The following mean nearest-neighbour distance, minimum optical phonon frequency and band gap values were obtained from SIESTA 5.4.2 calculations with PBE. The set comprised 18 crystals that contain barium.

<table>
<tr><th>crystal</th><th>mean nearest-neighbour distance (Å)</th><th>min. optical phonon at Γ (cm⁻¹)</th><th>band gap (eV)</th></tr>
<tr><td>Ba2HfTiO6 (Fm-3m)</td><td>2.197</td><td>112</td><td>2.355</td></tr>
<tr><td>BaHgSe2 (R-3m)</td><td>2.697</td><td>45</td><td>1.715</td></tr>
<tr><td>Ba2ScNbO6 (Fm-3m)</td><td>2.212</td><td>103</td><td>2.608</td></tr>
<tr><td>BaLiBi (P-6m2)</td><td>3.149</td><td>63</td><td>0.412</td></tr>
<tr><td>BaCa2PbO (P4/mmm)</td><td>2.758</td><td>44</td><td>0.000</td></tr>
<tr><td>BaHgS2 (R-3m)</td><td>2.559</td><td>54</td><td>2.222</td></tr>
<tr><td>Ba2TaGaO6 (P4/mmm)</td><td>2.164</td><td>67</td><td>1.157</td></tr>
<tr><td>BaInPt (P-6m2)</td><td>3.030</td><td>48</td><td>0.000</td></tr>
<tr><td>BaSnO3 (cubic perovskite)</td><td>2.282</td><td>114</td><td>0.000</td></tr>
<tr><td>BaO2 (I4/mmm)</td><td>1.920</td><td>129</td><td>2.395</td></tr>
<tr><td>BaClF (P4/nmm)</td><td>2.845</td><td>81</td><td>5.926</td></tr>
<tr><td>Ba3LaBi2 (Immm)</td><td>3.608</td><td>39</td><td>0.000</td></tr>
<tr><td>Ba2LaNbO6 (C2/m)</td><td>2.199</td><td>60</td><td>3.036</td></tr>
<tr><td>BaN2 (I4/mmm)</td><td>1.748</td><td>205</td><td>0.000</td></tr>
<tr><td>BaTiO3 (R3m)</td><td>2.061</td><td>162</td><td>2.507</td></tr>
<tr><td>BaTaO3 (cubic perovskite)</td><td>2.232</td><td>122</td><td>0.000</td></tr>
<tr><td>Ba2YNbO6 (Fm-3m)</td><td>2.236</td><td>-75</td><td>2.889</td></tr>
<tr><td>BaSnN3 (cubic perovskite)</td><td>2.349</td><td>113</td><td>0.000</td></tr>
</table>

Of all entries, BaN2 had the highest minimum optical phonon frequency (205 cm⁻¹) and Ba2YNbO6 the lowest (-75 cm⁻¹). In most cases, the crystals with the larger mean nearest-neighbour distance showed the lower minimum optical phonon frequency. Against the tendency, BaLiBi shows a larger mean nearest-neighbour distance than Ba2YNbO6 (3.149 Å vs. 2.236 Å), while its minimum optical phonon frequency is higher (63 cm⁻¹ vs. -75 cm⁻¹). A pair with almost equal mean nearest-neighbour distance but distinct minimum optical phonon frequency was BaTaO3 and Ba2YNbO6: 2.232 Å and 2.236 Å, against 122 cm⁻¹ and -75 cm⁻¹. Where the table listed a negative phonon frequency, this stood for an imaginary frequency. The structure in question was therefore not stable as given. Calculations of this kind did not show whether all of these crystals could be synthesised, and some were known only as hypothetical structures.